### Crystals that contain hafnium, calculated band gaps

This table gives 6 crystals that contain hafnium with their band gaps, calculated in the unnamed plane-wave code with HSEsol. The input structures are r2SCAN+D3(BJ) relaxed structures. The mean atomic mass column comes from the formula, not from the calculations.

| crystal | mean atomic mass (u) | band gap (eV) |
|---|---|---|
| Hf2Te3Se (Cm) | 136 | 0.000 |
| HfTe2 (CdI2 type) | 145 | 0.000 |
| HfTeSe (C2/m) | 128 | 0.291 |
| Hf2TeSe3 (Cm) | 120 | 0.433 |
| HfSe2 (CdI2 type) | 112 | 1.088 |
| NaHf2HO5 (Cm) | 51 | 4.406 |

Mean atomic mass tends to be lower where band gap is larger.